**Films that contain scandium: minimum direct gap and ionisation energy**

Each row of the table belongs to one of 10 films that contain scandium and shows its minimum direct gap and ionisation energy, as SIESTA 5.4.2 calculates them with PBE. Before these calculations, the crystal structures were relaxed with PBEsol.

| crystal | crystal structure | film | minimum direct gap (eV) | ionisation energy (eV) |
|---|---|---|---|---|
| YSc2N3(110) | I4/mmm | 4.6 Å | 0.328 | 2.66 |
| YSc2InN4(100) | I-4m2 | 4.6 Å | 1.076 | 3.29 |
| Sc2AlN3(100) | Cmc2_1 | 10.6 Å | 1.112 | 2.32 |
| ScAl2Ga3N6(10-10) | P31m | 4.8 Å | 1.787 | 5.64 |
| Sc2Al5In3N10(11-20) | – | 8 Å, Sc at the surface | 1.813 | 4.04 |
| ScGa2InO6(10-10) | P-3m1 | 11.5 Å | 2.008 | 6.31 |
| Sc2GaInO6(10-10) | P-3m1 | 11.7 Å | 2.167 | 5.23 |
| Sc2AlGaN4(11-20) | P3m1 | 8.3 Å | 2.212 | 4.17 |
| ScAlN2(11-20) | P3m1 | 8.3 Å | 2.341 | 4.09 |
| ScAlO3(11-20) | R3c | 10.1 Å | 3.905 | 6.54 |

The minimum direct gap and the ionisation energy tend to rise together: a larger minimum direct gap usually comes with a higher ionisation energy. Compare ScAlN2(11-20) with ScAl2Ga3N6(10-10): the minimum direct gap is 2.341 eV for ScAlN2(11-20) and 1.787 eV for ScAl2Ga3N6(10-10), while the ionisation energy is 4.09 eV and 5.64 eV. So the crystal with the larger minimum direct gap here has the lower ionisation energy. The minimum direct gap ranges from 0.328 eV for YSc2N3(110) to 3.905 eV for ScAlO3(11-20).